Calculated mean nearest-neighbour distance, density and formation energy for crystals that contain titanium

Each row is one of 11 crystals that contain titanium. The columns give mean nearest-neighbour distance, density and formation energy. Every value was calculated with MACE-MPA-0, using MACE.

```
crystal             mean nearest-neighbour distance (Å)  density (g/cm³)  formation energy (eV/atom)
TiAg3 (Cu3Au type)                                2.936            8.613                      0.2131
TiAl5 (P-62m)                                     2.808            3.114                     −0.1260
Zr2HfTiSe8 (I-42m)                                2.599            5.988                     −1.0100
TiCu (P4/nmm)                                     2.598            6.419                     −0.1373
BaTi3Pb2O9 (Cmmm)                                 2.155            7.285                     −2.6992
Ba2TiRuO6 (C2/m)                                  2.152            6.272                     −2.3600
HfTi4V2N7 (R3m)                                   2.107            7.003                     −1.5512
Ba2SrTi4PbO12 (Cm)                                2.041            6.049                     −3.0565
Li4ZrTiO6 (C2)                                    2.033            3.750                     −2.7900
TiFe3B4 (Pm)                                      1.967            6.365                     −0.4931
ZrHfTiSiO8 (I-4)                                  1.831            6.184                     −3.3126
```

Sorting by mean nearest-neighbour distance roughly sorts by formation energy too. The crystals with a larger mean nearest-neighbour distance mostly show a higher formation energy. The trend fails for BaTi3Pb2O9 and TiFe3B4. By mean nearest-neighbour distance, BaTi3Pb2O9 is ahead: 2.155 Å against 1.967 Å. By formation energy, the result is lower for BaTi3Pb2O9: −2.6992 eV/atom against −0.4931 eV/atom. Split the table by whether the crystals contain oxygen. The 5 that do average −2.8437 eV/atom in formation energy. The rest average −0.5174 eV/atom. At the top of the formation energy range is TiAg3, with 0.2131 eV/atom. At the bottom is ZrHfTiSiO8, with −3.3126 eV/atom.